### Calculated values of density of states near the Fermi level and Fermi velocity for crystals that contain titanium

The following table contains calculated density of states near the Fermi level and Fermi velocity for 14 crystals that contain titanium. The calculations were done with r2SCAN in VASP 6.6.1. All calculations used structures that had previously been relaxed with PBEsol. Note on the mean atomic mass: it follows from the formula and does not depend on the calculations.

| crystal | structure | mean atomic mass (u) | DOS within 0.2 eV of the Fermi level (states/eV per atom) | mean Fermi velocity (×10⁵ m/s) |
|---|---|---|---|---|
| Ti2V | P-6m2 | 48.89 | 1.29 | 2.25 |
| TiMoN2 | P3m1 | 42.96 | 0.39 | 2.49 |
| TiCrC2 | R-3m | 30.97 | 0.43 | 3.17 |
| Ti2Co | antifluorite | 51.56 | 0.89 | 3.19 |
| TiNbAsC | R3m | 56.93 | 0.33 | 3.22 |
| TiCrCN | R3m | 31.47 | 0.40 | 3.81 |
| TiN | NiAs type | 30.94 | 0.35 | 4.92 |
| TiMoN | P3m1 | 52.61 | 0.38 | 5.17 |
| TiTaSi2 | Cmmm | 71.25 | 0.47 | 5.17 |
| TiWN2 | P4/mmm | 64.93 | 0.49 | 6.52 |
| TiNbC2 | P4/mmm | 41.20 | 0.30 | 6.82 |
| TiTaCN | R3m | 63.71 | 0.32 | 7.01 |
| HfTiCN | P4/mmm | 63.09 | 0.27 | 7.23 |
| TiTaCN | P4/mmm | 63.71 | 0.33 | 8.35 |

In general, the density of states near the Fermi level is lower where the Fermi velocity is higher, though not in every case. For TiWN2 and TiNbAsC, the trend is reversed: TiWN2 has the higher Fermi velocity of the two (6.52 ×10⁵ m/s and 3.22 ×10⁵ m/s), but the density of states near the Fermi level of TiWN2 (0.49 states/eV per atom) is higher than that of TiNbAsC (0.33 states/eV per atom). Separating the 7 crystals that contain carbon from the rest gives mean densities of states near the Fermi level of 0.34 states/eV per atom and 0.61 states/eV per atom, respectively.